This table gives calculated formation energy, density and volume per atom for 8 crystals of space group R-3m. The method is PBEsol, and the calculations were done in SIESTA 5.4.2.

```json
[
  {"crystal": "Hf6AlC7", "formation energy (eV/atom)": -0.80, "density (g/cm³)": 11.71, "volume per atom (Å³)": 12.0},
  {"crystal": "Ag5Pt3", "formation energy (eV/atom)": -0.01, "density (g/cm³)": 14.66, "volume per atom (Å³)": 15.9},
  {"crystal": "BaPt4O8", "formation energy (eV/atom)": -0.87, "density (g/cm³)": 8.17, "volume per atom (Å³)": 16.3},
  {"crystal": "CaGe2", "formation energy (eV/atom)": -0.55, "density (g/cm³)": 4.41, "volume per atom (Å³)": 23.2},
  {"crystal": "GaTlTe2", "formation energy (eV/atom)": -0.24, "density (g/cm³)": 7.69, "volume per atom (Å³)": 28.6},
  {"crystal": "Bi4Se3", "formation energy (eV/atom)": -0.30, "density (g/cm³)": 8.35, "volume per atom (Å³)": 30.5},
  {"crystal": "Sr2TeSe", "formation energy (eV/atom)": -2.00, "density (g/cm³)": 4.84, "volume per atom (Å³)": 32.8},
  {"crystal": "K4ZnP2", "formation energy (eV/atom)": -0.41, "density (g/cm³)": 2.02, "volume per atom (Å³)": 33.4}
]
```

At one end of the density column stands Ag5Pt3 with 14.66 g/cm³. At the other end stands K4ZnP2 with 2.02 g/cm³. Crystals with a larger volume per atom tend to have a lower density. Bi4Se3 and CaGe2 go against this. Although Bi4Se3 has the larger volume per atom of the two (30.5 Å³ and 23.2 Å³), its density of 8.35 g/cm³ is higher than the 4.41 g/cm³ of CaGe2. The mean atomic mass explains the difference. For Bi4Se3 it is 153.3 u, for CaGe2 it is 61.8 u. That is enough to make Bi4Se3 the denser crystal, even with its larger volume per atom.